**Formation energy and band gap for a set of crystals that contain selenium**

The following 16 crystals that contain selenium are listed with their formation energy and band gap, as calculated with PBEsol+D3(BJ) in the program GPAW 26.7.0. The column for mean atomic mass is derived from the formula rather than from the calculations.

```
crystal	structure	formation energy (eV/atom)	mean atomic mass (u)	band gap (eV)
GaSe	zinc blende	-0.11	74.3	0.00
Hg4TeSe3	P-43m	-0.13	145.9	0.00
ZnCdHgSe3	P3m1	-0.39	102.5	0.00
Cd3HgTeSe3	P3m1	-0.35	112.8	0.00
Se3S	Im-3m	0.10	67.2	0.00
SeS3	Im-3m	0.13	43.8	0.00
CdCu2GeSe4	I-42m	-0.25	78.5	0.00
Ga4TeSeS2	P3m1	-0.52	68.7	0.16
Al4TeSe2S	P3m1	-0.54	53.2	0.31
ZnCd3TeSe3	P3m1	-0.44	95.9	0.58
GaSe	P6_3mc	-0.52	74.3	0.78
BeCd3TeSe3	P3m1	-0.43	88.8	0.86
AlCdAsSe	R3m	-0.42	73.3	1.17
ZnAlAsSe	R3m	-0.48	61.6	1.45
Zn2SeS	P3m1	-0.73	60.4	1.53
Zn2SeS	P-4m2	-0.73	60.4	1.67
```

There is a tendency for the band gap to be smaller where the formation energy is higher. The trend does not hold everywhere. Compared with Ga4TeSeS2, AlCdAsSe has a higher formation energy (−0.42 eV/atom against −0.52 eV/atom), but its band gap is larger (1.17 eV against 0.16 eV). Of the crystals listed, 5 contain zinc. Their mean band gap is 1.05 eV, while that of the others is 0.30 eV.

Calculations of this kind do not show whether all of these crystals can be made, and some of them exist only on paper.